## Crystals of space group P4/nmm that contain oxygen, mean nearest-neighbour distance and Poisson's ratio from calculation

For 7 crystals of space group P4/nmm that contain oxygen, the mean nearest-neighbour distance and Poisson's ratio given below were calculated with PBE using the unnamed plane-wave code.

| crystal | mean nearest-neighbour distance (Å) | Poisson's ratio |
|---|---|---|
| WO3 | 1.83 | 0.24 |
| TaPO5 | 1.62 | 0.27 |
| NaLaSO | 2.57 | 0.31 |
| NbPO5 | 1.60 | 0.24 |
| LaClO | 2.66 | 0.29 |
| LaZnSbO | 2.58 | 0.34 |
| ReMoO6 | 1.83 | 0.27 |

- The largest mean nearest-neighbour distance, 2.66 Å, belongs to LaClO, the smallest, 1.60 Å, to NbPO5.
- The Poisson's ratio broadly follows the mean nearest-neighbour distance: crystals whose mean nearest-neighbour distance is larger mostly have a higher Poisson's ratio.
- Although the mean nearest-neighbour distance of WO3 is larger than that of TaPO5 (1.83 Å against 1.62 Å), its Poisson's ratio is lower (0.24 against 0.27).